The table lists the mean nearest-neighbour distance, shear modulus, elastic constant C11 and elastic constant C44 of 14 crystals of space group I4/mmm, calculated with PBEsol in CP2K.

| crystal | mean nearest-neighbour distance (Å) | shear modulus (GPa) | C11 (GPa) | C44 (GPa) |
|---|---|---|---|---|
| Al2Ru | 2.5909 | 127 | 302.42 | 172 |
| TaAl3 | 2.7179 | 108 | 252.88 | 107 |
| NbAl3 | 2.7125 | 109 | 253.06 | 107 |
| TiAl3 | 2.7092 | 91 | 197.52 | 96 |
| Si | 2.3495 | 47 | 140.14 | 51 |
| LiHf2 | 3.0245 | 30 | 147.86 | 41 |
| Bi2TeO2 | 2.5854 | 36 | 139.61 | 31 |
| Li3Cl2F | 2.1237 | 24 | 74.23 | 25 |
| Ba2HfSe2S2 | 2.7487 | 31 | 127.58 | 20 |
| Bi2SeO2 | 2.5400 | 35 | 159.14 | 19 |
| SnPb4Se5 | 3.0485 | 29 | 88.54 | 17 |
| SnPb4Te5 | 3.2301 | 27 | 77.50 | 15 |
| K5Sr2Bi3 | 3.5991 | 9 | 28.32 | 10 |
| Cs5Sr2Bi3 | 3.7841 | 8 | 23.99 | 7 |

The table shows a tendency for the shear modulus to increase with the elastic constant C11. LiHf2 and Bi2TeO2 go against this tendency: LiHf2 has the higher elastic constant C11 (147.86 GPa against 139.61 GPa), yet its shear modulus is lower (30 GPa against 36 GPa). Averaged over the 4 crystals that contain aluminium, the shear modulus is 109 GPa. The remaining crystals average 28 GPa.